Crystals that contain chromium: volume per atom and density

I calculated the volume per atom and density of 11 crystals that contain chromium with PET-OMAD-S in UPET, and the results are in the table below. I added the mean atomic mass for comparison. It comes from the formula, not from the calculations.

| crystal | structure | volume per atom (Å³) | mean atomic mass (u) | density (g/cm³) |
|---|---|---|---|---|
| MgCrO4 | Cmcm | 12.1 | 23 | 3.2 |
| CrTeO6 | P4mm | 13.6 | 34 | 4.2 |
| VCrMo2N4 | P-6m2 | 9.0 | 44 | 8.1 |
| CrB | I4_1/amd | 8.1 | 31 | 6.4 |
| CrMo3C2N2 | P-6m2 | 9.5 | 49 | 8.5 |
| CrMoO6 | P4/mmm | 12.6 | 30 | 4.0 |
| CrMoO6 | Amm2 | 13.8 | 30 | 3.7 |
| CrWO6 | P4/nmm | 14.0 | 41 | 4.9 |
| NbCrN | P4/nmm | 10.9 | 53 | 8.0 |
| VCr3 | Fm-3m | 11.5 | 52 | 7.5 |
| CrP | Pnma | 11.7 | 41 | 5.9 |

- Crystals with a higher density mostly have a higher mean atomic mass as well.
- Compare VCrMo2N4 and VCr3: the density is higher for VCrMo2N4 (8.1 g/cm³, against 7.5 g/cm³), but the mean atomic mass is lower (44 u, against 52 u).
- The volume per atom explains why VCr3 comes out less dense than VCrMo2N4 despite its heavier atoms. Each atom in VCr3 has 11.5 Å³, while in VCrMo2N4 it has 9.0 Å³.
- A further case is CrB compared with CrWO6. Their density values are 6.4 g/cm³ and 4.9 g/cm³, so the higher density belongs to CrB, while their mean atomic mass values are 31 u and 41 u, which means the mean atomic mass of CrB is lower.
- Although the atoms of CrWO6 are heavier than those of CrB, CrWO6 has the lower density. The reason is the volume per atom, which is 14.0 Å³ for CrWO6 and 8.1 Å³ for CrB.
- CrMo3C2N2 has the highest density in the table, 8.5 g/cm³, and MgCrO4 the lowest, 3.2 g/cm³.
- The 5 crystals that contain oxygen have a mean density of 4.0 g/cm³, the others one of 7.4 g/cm³.